For 8 crystals of space group Pmn2_1 that contain phosphorus, PBE calculations in GPAW 26.7.0 yield the density, lattice parameter a and band gap shown in the table.

| crystal | density (g/cm³) | a (Å) | band gap (eV) |
|---|---|---|---|
| Al3AsP2 | 2.8 | 3.949 | 1.32 |
| GaAlP2 | 3.1 | 3.910 | 1.67 |
| Ga2AsP | 4.5 | 4.000 | 0.73 |
| In2AsP | 5.0 | 4.283 | 0.00 |
| RuAsP | 7.2 | 2.953 | 0.46 |
| TaNbAsP | 9.4 | 3.428 | 0.00 |
| Co2ReWP2 | 12.6 | 3.789 | 0.00 |
| CoPtW2P2 | 14.0 | 3.963 | 0.00 |

In general, where the band gap is larger, the density is lower. One exception is GaAlP2 compared with Al3AsP2. Its band gap is larger (1.67 eV against 1.32 eV), while its density is higher (3.1 g/cm³ against 2.8 g/cm³).